Calculations with PBE in SIESTA provided the electron affinity, ionisation energy and band gap for the 9 films with (100) faces in the following table. All calculations use structures relaxed beforehand with PBEsol.

| crystal | crystal structure | film | electron affinity (eV) | ionisation energy (eV) | band gap (eV) |
|---|---|---|---|---|---|
| SiGeO4(100) | P-42_1m | 8.6 Å | 5.38 | 8.27 | 2.9 |
| ZrO2(100) | P4_2/nmc | 3.6 Å | 2.49 | 5.99 | 3.5 |
| MgZnHgTe3(100) | Imm2 | 11.2 Å | 3.63 | 5.13 | 1.5 |
| HfSnO4(100) | Cmmm | 6.8 Å | 5.84 | 7.63 | 1.8 |
| TaNbO5(100) | Pmn2_1 | 7.7 Å | 3.96 | 6.33 | 2.4 |
| Zn2SeS(100) | Pmn2_1 | 5.8 Å | 3.14 | 6.11 | 3.0 |
| Sc2O3(100) | C2/m | 17.2 Å | 2.29 | 5.81 | 3.5 |
| CsCNO(100) | Pnma | 11.7 Å | 0.92 | 5.66 | 4.7 |
| Zn4CdSe5(100) | I-4m2 | 8.1 Å | 3.72 | 5.68 | 2.0 |

On the whole, the electron affinity runs against the band gap, with a larger band gap usually accompanied by a smaller electron affinity. One case against the tendency: SiGeO4(100), with a larger band gap than MgZnHgTe3(100) (2.9 eV against 1.5 eV), has an electron affinity of 5.38 eV, which is larger than the 3.63 eV of MgZnHgTe3(100). Of all entries, CsCNO(100) has the largest band gap (4.7 eV) and MgZnHgTe3(100) the smallest (1.5 eV).